### Crystals that contain iron: density and bulk modulus

Scope: 12 crystals that contain iron. Quantities: density and bulk modulus. All were calculated with SevenNet-0 in SevenNet.

| crystal | density (g/cm³) | bulk modulus (GPa) |
|---|---|---|
| FeCoF4 (Cmmm) | 4.211 | 96 |
| BaHfFe2Si2 (P4mm) | 6.663 | 58 |
| Ti4Ga2Fe5Co (Amm2) | 7.031 | 151 |
| VFeSb (half-Heusler) | 7.691 | 120 |
| Fe4CoNi3 (I4/mmm) | 8.420 | 145 |
| MnFe2Ni9 (P-3m1) | 8.645 | 180 |
| FeCoNi2 (Pmmm) | 8.772 | 142 |
| Fe2Ni9Pt (Cmmm) | 10.191 | 215 |
| Fe3Co3Pb2C2 (Pmmm) | 10.783 | 141 |
| Fe2Ni2Pt3Rh (Cmmm) | 14.335 | 176 |
| Fe7PdPt8 (Cmmm) | 15.225 | 169 |
| FeCoPt2 (Pmmm) | 15.509 | 218 |

The trend is positive. Crystals whose density is higher usually show a higher bulk modulus. The trend fails for Fe3Co3Pb2C2 and Ti4Ga2Fe5Co. Of the two, Fe3Co3Pb2C2 has the higher density, at 10.783 g/cm³ against 7.031 g/cm³. Yet its bulk modulus of 141 GPa is lower than the 151 GPa of Ti4Ga2Fe5Co. Grouped by whether they contain platinum: mean bulk modulus is 194 GPa for the 4 that do and 129 GPa for those that do not. FeCoPt2 has the highest bulk modulus in the table, at 218 GPa. BaHfFe2Si2 has the lowest, at 58 GPa.